Calculated mean nearest-neighbour distance and energy above the bulk for single layers

Below are mean nearest-neighbour distance and energy above the bulk of 17 single layers. All values were calculated in MACE 0.3.16 with MACE-MPA-0+D3(BJ).

```
crystal   mean nearest-neighbour distance (Å)  energy above the bulk (J/m²)
CuCl2                                   2.292                         0.178
CrBr2                                   2.532                         0.273
AlSe                                    2.451                         0.277
In4Se3S                                 2.621                         0.298
Ga2SeS                                  2.414                         0.317
Ga4N3Cl3                                1.964                         0.331
GaInS3                                  2.343                         0.344
CaAsTe3                                 2.709                         0.378
ZnSnSe2                                 2.559                         0.401
ZrTe5                                   2.897                         0.421
HfSe2                                   2.680                         0.438
BiSb5Te9                                3.021                         0.502
Mo2SeS3                                 2.432                         0.546
NbReWS6                                 2.414                         0.606
Ge3Sb2O9                                1.791                         0.724
SrBiS2F                                 2.554                         0.802
ZrPbS2F2                                2.464                         0.955
```

These entries show no clear dependence of the mean nearest-neighbour distance on the energy above the bulk. The largest mean nearest-neighbour distance belongs to BiSb5Te9, at 3.021 Å. The smallest mean nearest-neighbour distance belongs to Ge3Sb2O9, at 1.791 Å.